## Volume per atom, lattice parameter c and band gap in a set of crystals of space group C2 that contain selenium

We consider 7 crystals of space group C2 that contain selenium. Their volume per atom, lattice parameter c and band gap were calculated with the unnamed plane-wave code at the HISS level and are listed below.

| crystal | volume per atom (Å³) | c (Å) | band gap (eV) |
|---|---|---|---|
| In2Ag2TeSe3 | 29.3 | 6.277 | 1.387 |
| Ga2CuAgTe2Se2 | 26.0 | 5.947 | 1.666 |
| Ga2Ag2TeSe3 | 26.1 | 6.160 | 1.825 |
| Ga2Cu2Se3S | 21.0 | 5.543 | 2.183 |
| Al2Au2SeS3 | 21.5 | 5.711 | 2.940 |
| Al2Cu2SeS3 | 19.3 | 5.408 | 3.483 |
| Al2Ag2SeS3 | 22.0 | 5.839 | 3.506 |

The lattice parameter c ranges from 5.408 Å for Al2Cu2SeS3 to 6.277 Å for In2Ag2TeSe3. Every crystal holds the same position in the ranking by volume per atom as in the ranking by lattice parameter c. The lattice parameter c does not change in one direction along the series Al2Cu2SeS3 5.408 Å, Al2Ag2SeS3 5.839 Å, Al2Au2SeS3 5.711 Å, although only one element is replaced by the next one down its group. Calculations of this kind do not show whether all of these crystals can be made, and some of them exist only on paper.